### Values of volume per atom and density across elemental crystals

For 7 elemental crystals, the volume per atom and density were calculated with PBEsol using the unnamed plane-wave code and are given below.

| crystal | volume per atom (Å³) | density (g/cm³) |
|---|---|---|
| Re (Cmce) | 16.5 | 18.8 |
| Co (Cmce) | 11.0 | 8.9 |
| Mn (fcc) | 10.3 | 8.8 |
| Fe (R-3m) | 13.1 | 7.1 |
| V (I4/mmm) | 13.1 | 6.5 |
| Ge (Pm-3m) | 19.0 | 6.4 |
| C (P-6m2) | 5.6 | 3.5 |

- Across these crystals, the density does not follow the volume per atom in any evident way.
- The density of a crystal follows from its mean atomic mass in u divided by its volume per atom in Å³, times 1.6605 for a result in g/cm³.
- At the extremes of density lie Re, with 18.8 g/cm³, and C, with 3.5 g/cm³.